Worked example: density and lattice parameter a of crystals of space group R-3 that contain oxygen

For this exercise we calculated the density and lattice parameter a of 14 crystals of space group R-3 that contain oxygen with rigid-ion Morse, using LAMMPS, and collected the results in the table. Mind that the mean atomic mass was not calculated in the same sense as the other columns: it is fixed by the chemical formula.

```
crystal,density (g/cm³),a (Å),mean atomic mass (u)
SrSnO3,5.689,5.57,50.9
ZrSn3O8,7.088,7.29,47.9
Ba2Zr7O16,5.812,6.48,46.8
GeSn3O8,7.314,7.00,46.4
Zr3SnO8,6.251,7.29,43.4
Sr2Zr7O16,5.437,6.44,42.8
SiSn3O8,6.894,6.92,42.7
ZrNiO3,5.594,5.35,39.6
TiZnO3,5.170,5.07,32.2
SiGe3O8,5.950,6.60,31.2
TiCoO3,4.849,5.10,31.0
TiNiO3,4.939,5.07,30.9
CaTiO3,3.654,5.27,27.2
Li8SnO6,3.352,5.51,18.0
```

If we take only the 4 crystals that contain titanium, we find a mean lattice parameter a of 5.13 Å, compared with 6.45 Å for all others. Crystals with a higher density mostly have a larger lattice parameter a as well, although this is a tendency rather than a strict rule. A counterexample is found in TiZnO3 and Li8SnO6: 5.170 g/cm³ against 3.352 g/cm³ in density, so TiZnO3 has the higher density, but 5.07 Å against 5.51 Å in lattice parameter a, so its lattice parameter a is smaller.